**Change in volume per atom, maximum gap near the Fermi level and distance to the site's neighbours of iridium-doped crystals**

The change in volume per atom, maximum gap near the Fermi level and distance to the site's neighbours of 9 iridium-doped crystals were calculated with r2SCAN in VASP 6.6.1, and the results are collected in the following table.

```
crystal	crystal structure	defect	change in volume (%)	max. gap near the Fermi level (eV)	mean distance to neighbours (Å)
PbTe	rock salt	Ir-doped, cell of 32 atoms	-2.33	0.436	2.770
TaRuSb	half-Heusler	Ir-doped, cell of 24 atoms	0.30	0.849	2.691
PtAs2	Pa-3	Ir-doped, cell of 24 atoms	-0.30	0.395	2.471
ZnS	wurtzite	Ir-doped, cell of 36 atoms	0.29	1.043	2.363
CuInS2	I-42d	Ir-doped, cell of 40 atoms	-1.64	0.413	2.301
AlN	wurtzite	Ir-doped, cell of 48 atoms	1.08	1.192	2.090
MgRh2O4	spinel	Ir-doped, cell of 28 atoms	0.57	1.219	2.077
TaInO4	P2/c	Ir-doped, cell of 24 atoms	-0.45	1.719	1.986
LuYTa2O8	C2	Ir-doped, cell of 24 atoms	-0.07	1.344	1.933
```

The maximum gap near the Fermi level is largest for Ir-doped TaInO4, at 1.719 eV, and smallest for Ir-doped PtAs2, at 0.395 eV. As a rule, though not without exceptions, a larger maximum gap near the Fermi level goes together with a smaller distance to the site's neighbours in this table.

Ir-doped PbTe and Ir-doped PtAs2 go against this tendency. Ir-doped PbTe has the larger maximum gap near the Fermi level (0.436 eV against 0.395 eV), yet its distance to the site's neighbours is larger: 2.770 Å against 2.471 Å. Among the crystals, 3 contain oxygen. Their mean maximum gap near the Fermi level is 1.427 eV, against 0.721 eV for the others.